**Computed minimum direct gaps of crystals of two elements**

The table lists 12 crystals of two elements together with their minimum direct gaps, calculated with HSE06+D3(BJ) in VASP. The geometries on which these values rest were obtained by relaxation with PBE. Unlike the other columns, the mean atomic mass is obtained from the formula and not from calculation.

| crystal | minimum direct gap (eV) | mean atomic mass (u) |
|---|---|---|
| Ge3N4 (P6_3/m) | 3.23 | 39 |
| BaSe (rock salt) | 3.12 | 108 |
| GaN (wurtzite) | 2.97 | 42 |
| CaSe (rock salt) | 4.08 | 60 |
| SrTe (rock salt) | 3.33 | 108 |
| InN (wurtzite) | 0.59 | 64 |
| NaI (rock salt) | 4.61 | 75 |
| Li3Bi (P6_3/mmc) | 1.37 | 57 |
| GaP (wurtzite) | 2.10 | 50 |
| GaN (zinc blende) | 2.80 | 42 |
| AuI (wurtzite) | 0.71 | 162 |
| SiC (P3m1) | 3.92 | 20 |

The largest minimum direct gap in the table belongs to NaI, with 4.61 eV, and the smallest to InN, with 0.59 eV. The mean atomic mass gives no reliable indication of the minimum direct gap in this set.